# Sheets that contain antimony: calculated electron affinity, ionisation energy and band gap

Calculations with r2SCAN+rVV10 in VASP yielded the electron affinity, ionisation energy and band gap of 10 sheets that contain antimony, which are listed below. The crystal structures had previously been relaxed with r2SCAN+D3(BJ).

<table>
<tr><th>crystal</th><th>form</th><th>electron affinity (eV)</th><th>ionisation energy (eV)</th><th>band gap (eV)</th></tr>
<tr><td>Sb2Se3</td><td>3 layers</td><td>4.918</td><td>5.3</td><td>0.4</td></tr>
<tr><td>Sb6Te7Se2</td><td>2 layers</td><td>4.401</td><td>5.0</td><td>0.6</td></tr>
<tr><td>Sb4Te5Se</td><td>single layer</td><td>4.295</td><td>5.0</td><td>0.7</td></tr>
<tr><td>BiSbTeSe2</td><td>3 layers</td><td>4.721</td><td>5.6</td><td>0.8</td></tr>
<tr><td>Bi2Sb2Te5Se</td><td>single layer</td><td>4.444</td><td>5.4</td><td>0.9</td></tr>
<tr><td>Sb2S3</td><td>3 layers</td><td>4.122</td><td>5.6</td><td>1.5</td></tr>
<tr><td>AgSbP2Se6</td><td>single layer</td><td>3.994</td><td>5.6</td><td>1.6</td></tr>
<tr><td>SbAsO4</td><td>single layer</td><td>2.719</td><td>7.0</td><td>4.3</td></tr>
<tr><td>SbPO4</td><td>2 layers</td><td>2.093</td><td>6.7</td><td>4.6</td></tr>
<tr><td>Ge3Sb2O9</td><td>single layer</td><td>1.967</td><td>6.7</td><td>4.7</td></tr>
</table>

The largest band gap in the table is that of Ge3Sb2O9, at 4.7 eV, whereas Sb2Se3, at 0.4 eV, has the smallest. As a rule, though not without exceptions, crystals whose band gap is larger have a smaller electron affinity.

One departure from the trend involves BiSbTeSe2 and Sb6Te7Se2: BiSbTeSe2 has the larger band gap of the two (0.8 eV versus 0.6 eV) but the larger electron affinity (4.721 eV versus 4.401 eV). Separating the 3 crystals that contain oxygen from the others gives mean values of the band gap of 4.5 eV and 0.9 eV, respectively.